Crystals of two elements: volume per atom and maximum atomic spin moment

The table listed the volume per atom and maximum atomic spin moment of 7 crystals of two elements, calculated with r2SCAN+D4 in VASP.

| crystal | structure | volume per atom (Å³) | max. spin moment of an atom (μB) |
|---|---|---|---|
| LiGd | CsCl type | 26.434 | 7.2 |
| GdBi | rock salt | 32.179 | 6.8 |
| Pr2O3 | P-3m1 | 15.129 | 1.8 |
| TmN | rock salt | 13.733 | 1.8 |
| TmP | rock salt | 21.912 | 1.7 |
| TmAs | rock salt | 23.959 | 1.6 |
| TmSb | rock salt | 29.601 | 1.6 |

No clear relation between the volume per atom and the maximum atomic spin moment appeared in this table. For the 4 crystals that contain thulium, the mean maximum atomic spin moment came to 1.7 μB. The remaining crystals averaged 5.3 μB.